## Band gap, maximum zone-centre phonon frequency without LO shift, mean nearest-neighbour distance and density of crystals that contain gallium

The following table contains calculated values of the band gap, maximum zone-centre phonon frequency without LO shift, mean nearest-neighbour distance and density for 6 crystals that contain gallium. The calculations were carried out in VASP 6.6.1 with r2SCAN.

```
crystal            band gap (eV)  max. phonon at Γ, no LO shift (cm⁻¹)  mean nearest-neighbour distance (Å)  density (g/cm³)
ScGaIn2N4 (P3m1)             1.0                                   670                                2.065              5.8
GaIn2N3 (Immm)               0.7                                   560                                2.208              8.1
GaIn3As2P2 (Pmm2)            0.6                                   332                                2.499              5.1
GaNi (CsCl type)             0.0                                   214                                2.492              9.0
GaTlSb2 (P-4m2)              0.0                                   208                                2.736              6.5
BaGa2 (P6/mmm)               0.0                                   191                                2.904              5.3
```

The 3 crystals that contain indium have a mean band gap of 0.8 eV, the others one of 0.0 eV. A higher maximum zone-centre phonon frequency without LO shift tends to go with a larger band gap in this table.